**Calculated volume per atom, density and band gap of crystals that contain chlorine**

Using Quantum ESPRESSO with PBE, the volume per atom, density and band gap were calculated for 11 crystals that contain chlorine, and the table below gives the values. The mean atomic mass follows from the chemical formula alone and is not a result of the calculations.

| crystal | mean atomic mass (u) | volume per atom (Å³) | density (g/cm³) | band gap (eV) |
|---|---|---|---|---|
| Cs4PbCl6 (R-3c) | 86.50 | 40.10 | 3.58 | 4.28 |
| CsNaCl2 (R-3m) | 56.70 | 32.44 | 2.90 | 4.60 |
| CaCdAsCl (P-6m2) | 65.72 | 29.43 | 3.71 | 0.00 |
| CsCuCl3 (cubic perovskite) | 60.56 | 24.71 | 4.07 | 0.00 |
| Cu2PbP2Cl2 (Fmm2) | 66.73 | 23.49 | 4.72 | 0.00 |
| Na3LiCl4 (Pm-3m) | 27.21 | 21.85 | 2.07 | 5.16 |
| Li5Br4Cl (I4/mmm) | 38.98 | 20.22 | 3.20 | 5.05 |
| Na2NCl (P-6m2) | 23.86 | 19.71 | 2.01 | 0.00 |
| Li6CdCl8 (Fm-3m) | 29.18 | 19.11 | 2.53 | 4.16 |
| Li6CoCl8 (Fm-3m) | 25.61 | 18.17 | 2.34 | 0.00 |
| Ni2PCl (P-4m2) | 45.95 | 15.97 | 4.78 | 0.00 |

- With 40.10 Å³, Cs4PbCl6 shows the largest volume per atom of the set, whereas Ni2PCl, at 15.97 Å³, shows the smallest volume per atom.
- In most cases, a crystal with a higher mean atomic mass also has a larger volume per atom.
- Compared with CsNaCl2, Cu2PbP2Cl2 has the higher mean atomic mass (66.73 u against 56.70 u). Even so, its volume per atom is smaller: 23.49 Å³ against 32.44 Å³.
- In the comparison of Ni2PCl with Na3LiCl4, the tendency is broken once more. Here Ni2PCl has the higher mean atomic mass of the two, at 45.95 u against 27.21 u, whereas its volume per atom of 15.97 Å³ is smaller than the 21.85 Å³ of Na3LiCl4.